## Crystals that contain tin: calculated net spin moments per atom

Calculations with PBEsol in VASP supplied the net spin moments per atom shown here for 19 crystals that contain tin. Geometries come from an earlier relaxation with PBE. The mean atomic mass needs no calculation beyond the formula itself.

| crystal | net moment per atom (μB) | mean atomic mass (u) |
|---|---|---|
| MgMnSn2H6 (Amm2) | 0.25 | 32.3 |
| TiCo2SnO6 (R3) | 0.60 | 38.0 |
| SrFe2SnO6 (P4/mmm) | 0.68 | 41.4 |
| Cu2SnO4 (spinel) | 0.29 | 44.3 |
| CuSnO3 (R-3) | 0.00 | 46.1 |
| Fe5SnB2 (I4/mcm) | 1.09 | 52.4 |
| BaSrRuSnO6 (I-4) | 0.20 | 54.1 |
| MoSn3S8 (R-3m) | 0.13 | 59.0 |
| Mn3SnN (P-4m2) | 0.00 | 59.5 |
| MnAlNiSn (F-43m) | 0.90 | 64.8 |
| Cr3Fe3Sn2 (P-6m2) | 0.89 | 70.1 |
| Mn3Sn (P6_3/mmc) | 1.31 | 70.9 |
| ReSnS4 (Imma) | 0.00 | 72.2 |
| Fe2NiSn (Ama2) | 1.23 | 72.3 |
| Ni3Sn (R-3m) | 0.26 | 73.7 |
| GaCo2Sn (P4/mmm) | 0.34 | 76.6 |
| TiZnSn (P6_3/mmc) | 0.27 | 77.3 |
| BaFeSnTe4 (I-4) | 0.57 | 117.5 |
| Fe3W3Sn2 (P-6m2) | 0.89 | 119.6 |

Similar mean atomic mass need not mean similar net spin moment per atom: Mn3Sn (70.9 u, 1.31 μB) and ReSnS4 (72.2 u, 0.00 μB) show this. Comparing mean atomic mass with net spin moment per atom across the entries reveals no clear pattern. The 6 crystals that contain iron have a mean net spin moment per atom of 0.89 μB, the others one of 0.35 μB.